### Calculated elastic constant C11, bulk modulus and elastic constant C44 of crystals that contain fluorine

This brief records the elastic constant C11, bulk modulus and elastic constant C44 calculated for 18 crystals that contain fluorine. All values came from PBE calculations run in the unnamed code.

```
crystal              C11 (GPa)  bulk modulus (GPa)  C44 (GPa)
NiPtF6 (R-3)                69                40.8         47
ZnPtF6 (R-3)                55                32.9         36
ScHF (half-Heusler)        143                95.6         30
Li2MnF6 (P4_2/mnm)          81                48.5         26
Ca3PbF8 (P4/mmm)           110                73.8         25
CuSnPF (P4/mmm)             87                66.3         21
Hg2SnF6 (P-31m)             83                52.3         19
BaClF (P4/nmm)              68                40.9         18
CoSnPF (P4/mmm)             77                60.5         16
ZrMnF6 (Fm-3m)             149                69.6         12
La2SbBrF2 (P4mm)            93                56.4         11
Ag3Br2F (P-3m1)             59                44.7         10
Cs4PtIrF12 (P-3m1)          33                15.6          5
KGaF4 (I-4m2)               36                18.1          5
PdPtF6 (R-3)                32                26.1          5
Li2F (CdI2 type)            74                31.6          4
HgF2 (fluorite)            135                85.9          2
KAlF4 (I-4m2)               31                17.6          2
```

Crystals with a higher elastic constant C11 mostly had a higher bulk modulus as well. An exception appeared between Li2F and Ag3Br2F. The elastic constant C11 was 74 GPa for Li2F and 59 GPa for Ag3Br2F, but the bulk modulus was 31.6 GPa and 44.7 GPa, so the bulk modulus of Li2F was lower. Hg2SnF6 and CoSnPF did not follow the tendency either. Although Hg2SnF6 had the higher elastic constant C11, 83 GPa to 77 GPa, its bulk modulus of 52.3 GPa was lower than the 60.5 GPa found for CoSnPF. For the 4 entries that contain platinum, the mean bulk modulus came to 28.8 GPa. For the others it came to 54.4 GPa. ScHF had the highest bulk modulus, at 95.6 GPa, and Cs4PtIrF12 the lowest, at 15.6 GPa.